Listed below are 9 crystals of space group Pmm2 together with their band gap, density and mean nearest-neighbour distance. These quantities were computed with r2SCAN+D4, and the calculations were run in VASP. Unlike the other quantities, the mean atomic mass is determined by the formula alone and was not calculated.

| crystal | band gap (eV) | density (g/cm³) | mean nearest-neighbour distance (Å) | mean atomic mass (u) |
|---|---|---|---|---|
| CdHg3Te3S | 0.000 | 7.2 | 2.701 | 141.1 |
| CsGaSeO | 0.000 | 4.9 | 2.294 | 74.4 |
| AlGaIn2As4 | 0.804 | 5.1 | 2.506 | 78.3 |
| AlGaIn2As2P2 | 1.208 | 4.7 | 2.446 | 67.3 |
| AlInAsP | 1.476 | 4.3 | 2.447 | 61.9 |
| CdHgI2Br2 | 1.862 | 5.4 | 2.711 | 121.1 |
| Mg3CdTe3S | 2.002 | 4.1 | 2.634 | 75.0 |
| ZnCdI2Br2 | 2.469 | 4.7 | 2.601 | 98.6 |
| Al7GaN8 | 3.792 | 3.7 | 1.887 | 23.2 |

The values of the mean nearest-neighbour distance span the interval between 1.887 Å, found for Al7GaN8, and 2.711 Å, found for CdHgI2Br2. The table shows a tendency for the mean nearest-neighbour distance to increase along with the mean atomic mass, such that crystals with a higher mean atomic mass mostly have a larger mean nearest-neighbour distance. A counterexample is provided by CsGaSeO and AlInAsP. With a mean atomic mass of 74.4 u, CsGaSeO exceeds the 61.9 u of AlInAsP in this respect, yet its mean nearest-neighbour distance is smaller: 2.294 Å, as opposed to 2.447 Å for AlInAsP.